## Work function, density of states near the Fermi level and net spin moment per atom across films that contain palladium

Here are work function, density of states near the Fermi level and net spin moment per atom for 9 films that contain palladium. None of these are measured. They were calculated with PBEsol in SIESTA.

| crystal | crystal structure | film | work function (eV) | DOS within 0.2 eV of the Fermi level (states/eV per atom) | net moment per atom (μB) |
|---|---|---|---|---|---|
| Ni2PdPt(001) | – | 9 Å, Pt at the surface | 5.394 | 1.53 | 0.6 |
| CoNiPd2(110) | Pmm2 | 8.5 Å | 5.068 | 1.19 | 0.8 |
| NiPd(001) | – | 9 Å, Pd at the surface | 4.863 | 1.53 | 0.5 |
| Ni3Pd(010) | P2_1/m | 7.2 Å | 4.837 | 1.72 | 0.6 |
| FePd(10-10) | R-3m | 6.2 Å | 4.468 | 0.89 | 1.7 |
| Co2Pd3(111) | – | 11 Å, Co at the surface | 4.444 | 1.21 | 1.0 |
| Co4Ni2Pd3(001) | – | 12 Å, Ni at the surface | 4.247 | 1.42 | 1.1 |
| Co2Pd(001) | – | 12 Å, Co at the surface | 3.998 | 1.16 | 1.3 |
| Ta5V3Pd(100) | – | 10 Å, V at the surface | 3.053 | 1.26 | 0.5 |

Compare density of states near the Fermi level and net spin moment per atom. In most cases, the crystal with the higher density of states near the Fermi level has the smaller net spin moment per atom. The tendency does not hold for Ni2PdPt(001) and Ta5V3Pd(100). The density of states near the Fermi level is 1.53 states/eV per atom for Ni2PdPt(001) and 1.26 states/eV per atom for Ta5V3Pd(100). The net spin moment per atom is 0.6 μB for Ni2PdPt(001) and 0.5 μB for Ta5V3Pd(100), so larger for Ni2PdPt(001). Compare also Co4Ni2Pd3(001) with CoNiPd2(110). The density of states near the Fermi level is higher for Co4Ni2Pd3(001) (1.42 states/eV per atom) than for CoNiPd2(110) (1.19 states/eV per atom). The net spin moment per atom of Co4Ni2Pd3(001) (1.1 μB) is nevertheless larger than that of CoNiPd2(110) (0.8 μB).